**Computed mean nearest-neighbour distance, work function and surface energy of films with (001) faces that contain gold**

Calculations with PBEsol in VASP provided the mean nearest-neighbour distance, work function and surface energy of the 16 films with (001) faces that contain gold collected in the following table.

```
crystal          crystal structure    film  mean nearest-neighbour distance (Å)  work function (eV)  surface energy (J/m²)
AuSn2(001)                  I4/mmm   6.5 Å                               2.9587                 4.4                    0.4
Hf2Au(001)                  I4/mmm   5.8 Å                               2.8855                 4.0                    2.9
Ag3Au(001)                    Pmmn  10.0 Å                               2.8190                 4.9                    1.0
AuPdSn6Bi2(001)                 P2   5.9 Å                               2.7940                 3.9                    0.4
AgAu6(001)                    C2/m  12.7 Å                               2.7885                 5.1                    1.2
Au8Pt(001)                  I4/mmm   4.1 Å                               2.7840                 5.5                    1.3
MnAu2(001)                  I4/mmm  12.9 Å                               2.7388                 4.9                    1.6
Cd2Au3(001)                   C2/m   4.7 Å                               2.7375                 4.3                    0.9
AlAu2(001)                  I4/mmm   4.4 Å                               2.7349                 4.8                    1.3
AuPt3(001)                    C2/c   4.6 Å                               2.7180                 5.8                    1.6
AuSn4(001)                    Ccce   6.5 Å                               2.6928                 4.1                    0.6
NiAuSn(001)                 I4/mmm   6.3 Å                               2.6399                 4.5                    0.8
GaAu(001)                     Pnma   9.4 Å                               2.6065                 4.3                    1.1
Ni2AuSn(001)                  Cmcm   8.6 Å                               2.5782                 4.8                    1.3
Al2CuAu(001)                P2_1/m  18.9 Å                               2.4926                 4.6                    1.6
AuO2(001)                 I4_1/amd   4.7 Å                               2.1117                 6.7                    1.5
```

No evident connection between the surface energy and the mean nearest-neighbour distance can be discerned in these data. Among the crystals in the table, AuSn2(001) has the largest mean nearest-neighbour distance, at 2.9587 Å, and AuO2(001) has the smallest mean nearest-neighbour distance, at 2.1117 Å.